Minimum optical phonon frequency, mean nearest-neighbour distance and maximum zone-centre phonon frequency without LO shift for a set of crystals that contain germanium

I ran PBEsol calculations in the unnamed code for 18 crystals that contain germanium, and the table below gives the minimum optical phonon frequency, mean nearest-neighbour distance and maximum zone-centre phonon frequency without LO shift that came out of them.

```
crystal               min. optical phonon at Γ (cm⁻¹)  mean nearest-neighbour distance (Å)  max. phonon at Γ, no LO shift (cm⁻¹)
Ge3Pb (P-4m2)                                      40                                2.557                                   237
LaNi2Ge2 (I4/mmm)                                  21                                2.533                                   244
BaMgAgGe2 (I-4m2)                                  72                                2.796                                   250
Sc2FeGe2Sn4 (I4/mmm)                               46                                2.640                                   255
Ag2HgGeSe4 (I-42m)                                 18                                2.483                                   259
TiRuGe (P4/nmm)                                   134                                2.580                                   270
Pd2SiGe (P4/mmm)                                   55                                2.661                                   303
W2SiGe (Cmmm)                                    −147                                2.545                                   391
ZrTiSi3Ge (C2)                                    133                                2.606                                   400
TiTaSi3Ge (C2)                                    135                                2.550                                   403
Si3Ge2 (R-3m)                                      58                                2.382                                   486
Zn2GeO3 (P6_3mc)                                  −46                                1.990                                   498
LiScGe (P6_3mc)                                    53                                2.595                                   505
Sr2ReGeO6 (P-3m1)                                 −84                                2.085                                   647
HfTiGe2O8 (I-4)                                   141                                1.828                                   778
GeSiC2 (P3m1)                                     202                                1.909                                   798
Sr2HfGeO6 (Fm-3m)                                −102                                2.089                                   836
GeSe4C (C2/m)                                    −105                                2.040                                   853
```

The largest mean nearest-neighbour distance belongs to BaMgAgGe2 and the smallest mean nearest-neighbour distance belongs to HfTiGe2O8, with values of 2.796 Å and 1.828 Å. The maximum zone-centre phonon frequency without LO shift and the mean nearest-neighbour distance broadly run against each other here, so that a higher maximum zone-centre phonon frequency without LO shift usually comes with a smaller mean nearest-neighbour distance. An example that does not follow the pattern is ZrTiSi3Ge, whose maximum zone-centre phonon frequency without LO shift of 400 cm⁻¹ exceeds the 244 cm⁻¹ of LaNi2Ge2, while the mean nearest-neighbour distance of ZrTiSi3Ge (2.606 Å) is larger than that of LaNi2Ge2 (2.533 Å). Although the maximum zone-centre phonon frequency without LO shift of Zn2GeO3 (498 cm⁻¹) is close to that of LiScGe (505 cm⁻¹), the two crystals are quite far apart in mean nearest-neighbour distance, with 1.990 Å against 2.595 Å. When you go through the phonon frequencies in the table, keep in mind that a negative number marks an imaginary mode, which means this form of the structure is not stable.